## Table of volume per atom and density: crystals of space group Immm

Below are 16 crystals of space group Immm. Their volume per atom and density come from optB88-vdW calculations run in SIESTA 5.4.2. The mean atomic mass needs no calculation of the crystal. It is fixed by the chemical formula.

| crystal | volume per atom (Å³) | density (g/cm³) | mean atomic mass (u) |
|---|---|---|---|
| CdAg2 | 18.8 | 9.65 | 109.38 |
| Cs5Br2Cl3 | 43.8 | 3.53 | 93.07 |
| Sr3As2 | 39.7 | 3.45 | 82.54 |
| Ag2PdO2 | 14.0 | 8.37 | 70.83 |
| Rb5Br2Cl3 | 37.8 | 3.05 | 69.35 |
| TiTa2NbO8 | 11.7 | 7.47 | 52.56 |
| K2Sr3La2O7 | 18.6 | 4.67 | 52.20 |
| K5Br2Cl3 | 32.9 | 2.33 | 46.16 |
| Ti2TaNbO8 | 11.3 | 6.08 | 41.47 |
| Ti2NbN3 | 10.1 | 6.33 | 38.44 |
| TiNbMo2O8 | 11.3 | 5.63 | 38.39 |
| ZrTi2N3 | 10.6 | 5.99 | 38.16 |
| Na5Br2Cl3 | 24.2 | 2.62 | 38.11 |
| Mg2CdO3 | 11.1 | 5.20 | 34.84 |
| Ca2CuO3 | 12.7 | 4.17 | 31.95 |
| TiNbV2O8 | 10.7 | 4.78 | 30.89 |

The volume per atom ranges from 10.1 Å³ for Ti2NbN3 up to 43.8 Å³ for Cs5Br2Cl3. As a tendency, the crystals with the higher mean atomic masses are also those with the larger volumes per atom, with some exceptions. One case against the tendency: TiTa2NbO8 has a mean atomic mass of 52.56 u and Na5Br2Cl3 one of 38.11 u, but the volume per atom of TiTa2NbO8 (11.7 Å³) is smaller than that of Na5Br2Cl3 (24.2 Å³). Replacing one element by the next heavier one of its group raises the volume per atom each time: Na5Br2Cl3 24.2 Å³, K5Br2Cl3 32.9 Å³, Rb5Br2Cl3 37.8 Å³, Cs5Br2Cl3 43.8 Å³. Taking only the 4 crystals that contain chlorine, the mean volume per atom comes to 34.7 Å³, against 15.1 Å³ for the remaining ones. These calculations say nothing about whether each crystal can be made, and some of them exist only on paper.